**How crystals with the Heusler structure compare in lattice parameter a, longitudinal speed of sound and formation energy**

Here are 12 crystals with the Heusler structure, each with its lattice parameter a, longitudinal speed of sound and formation energy. The numbers come from calculations with MACE-MPA-0, run in MACE 0.3.16.

| crystal | a (Å) | longitudinal speed of sound (km/s) | formation energy (eV/atom) |
|---|---|---|---|
| SrCaCd2 | 7.9472 | 3.181 | −0.3394 |
| TbZn2Ga | 6.6433 | 2.775 | −0.2951 |
| ZrNbMo2 | 6.5913 | 5.237 | −0.0085 |
| YZn2Cu | 6.5622 | 3.714 | −0.2293 |
| Ta2CoW | 6.3084 | 4.762 | −0.0655 |
| ZrAlCu2 | 6.2438 | 5.640 | −0.3684 |
| TiTaRu2 | 6.2384 | 5.029 | −0.5611 |
| TiCo2Sn | 6.0564 | 5.241 | −0.3646 |
| Al2RhRu | 6.0012 | 7.079 | −0.9256 |
| Al2NiW | 5.9969 | 5.125 | −0.0303 |
| MnGaCo2 | 5.7431 | 5.890 | −0.2573 |
| FeCo2Si | 5.6152 | 6.735 | −0.3521 |

As a rule, the lattice parameter a is smaller where the longitudinal speed of sound is higher. ZrAlCu2 and Al2NiW go against this tendency. ZrAlCu2 has the higher longitudinal speed of sound, 5.640 km/s against 5.125 km/s. Yet its lattice parameter a is larger, 6.2438 Å against 5.9969 Å. The longitudinal speed of sound is highest for Al2RhRu (7.079 km/s) and lowest for TbZn2Ga (2.775 km/s).